The table below lists Grüneisen parameter, Debye temperature and linear thermal expansion coefficient at 300 K for 12 crystals of space group P3m1 that contain antimony. These are calculated values, obtained with PET-OMAD-S using UPET 0.3.1.

| crystal | Grüneisen parameter at 300 K | elastic Debye temperature (K) | linear thermal expansion at 300 K (×10⁻⁶/K) |
|---|---|---|---|
| NaLi5Sb2 | 1.07 | 305.10 | 24.9 |
| CaMgCdSb2 | 1.32 | 238.00 | 15.1 |
| Ga2SbAs | 0.83 | 261.65 | 8.1 |
| Ga4SbAs3 | 0.60 | 283.22 | 5.6 |
| AlBSbP | 0.78 | 425.55 | 5.1 |
| AlB2SbP2 | 0.76 | 516.76 | 4.6 |
| In4SbAs3 | 0.48 | 211.14 | 4.3 |
| Al2InSbP2 | 0.55 | 298.52 | 4.3 |
| Al2GaSb2P | 0.50 | 296.16 | 4.2 |
| Al4SbAs3 | 0.45 | 325.60 | 3.7 |
| Al3SbP2 | 0.44 | 374.69 | 3.3 |
| Al4Sb3As | 0.34 | 291.51 | 2.8 |

If you compare linear thermal expansion coefficients at 300 K and Grüneisen parameters, the crystals with the larger linear thermal expansion coefficients at 300 K mostly also have the larger Grüneisen parameters. NaLi5Sb2 and CaMgCdSb2 are a case where the trend breaks. Although NaLi5Sb2 has the larger linear thermal expansion coefficient at 300 K, at 24.9 ×10⁻⁶/K versus 15.1 ×10⁻⁶/K, its Grüneisen parameter is smaller, at 1.07 versus 1.32.